## Table: density and volume per atom of crystals of three elements

The following table covers 15 crystals of three elements. It shows their calculated density and volume per atom, obtained with PBE in the unnamed code. Unlike the other columns, the mean atomic mass was not computed. It is simply read off from the formula.

| crystal | structure | density (g/cm³) | mean atomic mass (u) | volume per atom (Å³) |
|---|---|---|---|---|
| Ni6Si5Ge | Pm | 6.519 | 47 | 12.00 |
| Fe7Co5Pt2 | Cmmm | 10.275 | 77 | 12.42 |
| SiSn2C5 | R3m | 5.363 | 41 | 12.60 |
| PbGeO3 | R32 | 8.091 | 66 | 13.46 |
| Nd2Hf2O7 | Fd-3m | 8.214 | 69 | 13.92 |
| YRu2P2 | I4/mmm | 7.442 | 71 | 15.75 |
| Li2In2Ag | R3m | 5.928 | 70 | 19.68 |
| Si20Sn3C | P3m1 | 3.074 | 39 | 20.93 |
| ZrTiS4 | P2_12_12 | 3.498 | 45 | 21.15 |
| Ga2AsP | P3m1 | 4.581 | 61 | 22.23 |
| K2Sn2O3 | R-3m | 3.842 | 52 | 22.45 |
| AlInP2 | P-4m2 | 3.608 | 51 | 23.44 |
| GaInP2 | Cm | 4.351 | 62 | 23.52 |
| Na6BiAs | P4/mmm | 3.394 | 53 | 25.80 |
| SrGeSe3 | R32 | 4.621 | 79 | 28.55 |

The highest density in this set belongs to Fe7Co5Pt2, and the lowest density belongs to Si20Sn3C. Their values are 10.275 g/cm³ and 3.074 g/cm³. Most crystals with a larger volume per atom have a lower density. This is a tendency, not a strict rule. The tendency does not hold everywhere. Take SrGeSe3 and Si20Sn3C. The volume per atom of SrGeSe3 is 28.55 Å³ and that of Si20Sn3C is 20.93 Å³, so SrGeSe3 has the larger volume per atom. Even so, the density of SrGeSe3 is higher than that of Si20Sn3C, 4.621 g/cm³ compared with 3.074 g/cm³. At first sight it is odd that SrGeSe3 is denser than Si20Sn3C, since it has the larger volume per atom. The mean atomic mass explains it. It is 79 u for SrGeSe3 and 39 u for Si20Sn3C. Because density is mass over volume, this difference outweighs the larger volume. Although Fe7Co5Pt2 and SiSn2C5 agree closely in volume per atom (12.42 Å³ against 12.60 Å³), they differ clearly in density. The values are 10.275 g/cm³ and 5.363 g/cm³.